We run PW91 calculations in SIESTA on 17 crystals that contain manganese and collect their maximum atomic spin moment and Fermi velocity in the table below. The geometry comes from another method: we relax each crystal structure with PBEsol before computing anything else. We don't compute the mean atomic mass. It follows directly from the chemical formula.

| crystal | mean atomic mass (u) | max. spin moment of an atom (μB) | mean Fermi velocity (×10⁵ m/s) |
|---|---|---|---|
| MnGaCo2 (Heusler) | 60.6 | 2.8 | 1.977 |
| MnNi3 (Cu3Au type) | 57.8 | 3.2 | 2.512 |
| MnFeCoNi (Pmmm) | 57.1 | 1.8 | 2.577 |
| MnFe3 (P4/mmm) | 55.6 | 2.4 | 2.619 |
| Mn2CoNi (P4/mmm) | 56.9 | 3.2 | 2.663 |
| MnFe3 (P2/m) | 55.6 | 2.2 | 2.695 |
| VMnC2 (Amm2) | 32.5 | 0.7 | 3.026 |
| TaMnC2 (Amm2) | 65.0 | 1.0 | 3.466 |
| NbMnC2 (Amm2) | 43.0 | 1.0 | 3.660 |
| MnFeNiPd (P4mm) | 69.0 | 3.7 | 3.778 |
| MnRh2Ge (Heusler) | 83.3 | 3.8 | 4.027 |
| MnRh (CsCl type) | 78.9 | 3.4 | 4.089 |
| MnPt3 (Cu3Au type) | 160.0 | 3.7 | 4.322 |
| MnCo2Sb (Heusler) | 73.6 | 3.6 | 4.916 |
| MnCo2Ge (Heusler) | 61.4 | 3.1 | 5.195 |
| MnCo2Si (Heusler) | 50.2 | 3.1 | 5.310 |
| MnPdTe2 (P-3m1) | 104.1 | 3.8 | 6.036 |

Group the 3 crystals that contain carbon together, and their mean maximum atomic spin moment comes to 0.9 μB. The rest come to 3.1 μB. The table shows a clear tendency. Crystals whose maximum atomic spin moment is larger mostly have a mean atomic mass that is higher too.

MnCo2Si breaks this: its maximum atomic spin moment is 3.1 μB against 1.0 μB for TaMnC2, so it has the larger maximum atomic spin moment, yet its mean atomic mass of 50.2 u is lower than the 65.0 u of TaMnC2. Mn2CoNi and MnGaCo2 break the pattern too: Mn2CoNi has the larger maximum atomic spin moment (3.2 μB against 2.8 μB), yet its mean atomic mass is lower, 56.9 u against 60.6 u.